Calculated electron affinity, band gap and ionisation energy, films that contain indium

This data set holds 8 films that contain indium with their electron affinity, band gap and ionisation energy, all calculated with vdW-DF2 using SIESTA. Before these calculations, all structures were relaxed with PBEsol.

| crystal | crystal structure | film | electron affinity (eV) | band gap (eV) | ionisation energy (eV) |
|---|---|---|---|---|---|
| In2O3(001) | C2/m | 19.8 Å | 6.1 | 0.685 | 6.749 |
| GaInSbAs(11-20) | R3m | 4.3 Å | 3.8 | 1.169 | 4.963 |
| Ba3In2O6(101) | I4/mmm | 4.1 Å | 3.3 | 1.179 | 4.479 |
| GaInP2(110) | I-42d | 8.0 Å | 4.1 | 1.377 | 5.477 |
| In2Ge2O7(110) | C2/m | 10.5 Å | 6.1 | 1.441 | 7.578 |
| InGaZnO4(11-20) | R3m | 6.6 Å | 5.0 | 1.650 | 6.627 |
| InP(110) | zinc blende | 4.2 Å | 3.7 | 1.764 | 5.492 |
| Al2Ga2InP5(11-20) | R3m | 3.9 Å | 3.7 | 2.083 | 5.766 |

A higher ionisation energy tended to go with a larger electron affinity in this table. Not every pair followed it. Al2Ga2InP5(11-20) had a higher ionisation energy than GaInP2(110) (5.766 eV against 5.477 eV), but an electron affinity of 3.7 eV, which was smaller than the 4.1 eV of GaInP2(110). The 4 crystals that contain oxygen averaged 6.358 eV in ionisation energy, while all other crystals averaged 5.425 eV. The highest ionisation energy in the table belonged to In2Ge2O7(110) (7.578 eV), the lowest to Ba3In2O6(101) (4.479 eV).